Comparing maximum instantaneous d-shell moment and Sommerfeld coefficient across crystals of space group C222 that contain germanium

Below are 6 crystals of space group C222 that contain germanium. Their maximum instantaneous d-shell moment and Sommerfeld coefficient come from calculations with PBEsol+DMFT, run in w2dynamics 1.1.5 on the bands of Quantum ESPRESSO 7.5. These results rest on structures relaxed with r2SCAN, which is another method than the one used here. The DMFT results are for the paramagnetic state at 600 K.

| crystal | max. instantaneous moment of a d shell (μB) | Sommerfeld coefficient γ (mJ/(K²·mol of atoms)) |
|---|---|---|
| Ti2TaSi4Ge2 | 1.63 | 0.78 |
| Ti2MoSi4Ge2 | 1.72 | 0.75 |
| Ti2NbSi4Ge2 | 1.72 | 0.82 |
| TaNb2Ge6 | 1.73 | 1.22 |
| Ti2VSi4Ge2 | 1.87 | 0.93 |
| TaV2Ge6 | 1.92 | 2.04 |

On the whole, a larger Sommerfeld coefficient goes with a larger maximum instantaneous d-shell moment in this table. A few crystals may not follow this. The tendency does not hold everywhere. Take Ti2TaSi4Ge2 and Ti2MoSi4Ge2. The Sommerfeld coefficient of Ti2TaSi4Ge2 is 0.78 mJ/(K²·mol of atoms) and that of Ti2MoSi4Ge2 is 0.75 mJ/(K²·mol of atoms), so Ti2TaSi4Ge2 has the larger Sommerfeld coefficient. Even so, the maximum instantaneous d-shell moment of Ti2TaSi4Ge2 is smaller than that of Ti2MoSi4Ge2, 1.63 μB compared with 1.72 μB.